Computed maximum atomic spin moment and formation energy of crystals of four elements

This page collects 15 crystals of four elements together with their maximum atomic spin moment and formation energy, which we calculated with PBEsol using VASP 6.6.1.

```
crystal             max. spin moment of an atom (μB)  formation energy (eV/atom)
SmCoSbF (P4/nmm)                                 5.5                     −1.7089
MnCrN2F2 (Cmm2)                                  3.5                     −0.9703
MgFe4NiO8 (F-43m)                                1.1                     −1.4352
HfTi4CrN6 (P3m1)                                 2.1                     −1.7067
ZrHf2V2S10 (R3m)                                 1.6                     −1.0079
NbCo3Cu3Os (P-4m2)                               0.9                      0.2287
SmGa2FeNi (I-4m2)                                5.4                     −0.3312
Zr2HfCrN4 (C2/m)                                 1.3                     −1.5703
MnCrCoRh (P4/nmm)                                3.2                      0.1042
CaLaNi2O6 (Fm-3m)                                0.3                     −1.9542
KVSeO (Pmm2)                                     1.8                     −1.2700
HfTi2TaO8 (Imm2)                                 0.4                     −3.1732
KHf2FeO6 (Pmmm)                                  3.1                     −2.6067
TiTaCoRu (Pmmm)                                  1.2                     −0.3770
Mn4ZnCuO8 (F-43m)                                2.2                     −1.5836
```

The maximum atomic spin moment ranges from 0.3 μB for CaLaNi2O6 up to 5.5 μB for SmCoSbF. Knowing the maximum atomic spin moment of a crystal here does not tell you much about its formation energy, since the two are not related in any obvious way. SmCoSbF and SmGa2FeNi match closely in maximum atomic spin moment (5.5 μB versus 5.4 μB) but are well apart in formation energy, where SmCoSbF has −1.7089 eV/atom and SmGa2FeNi has −0.3312 eV/atom.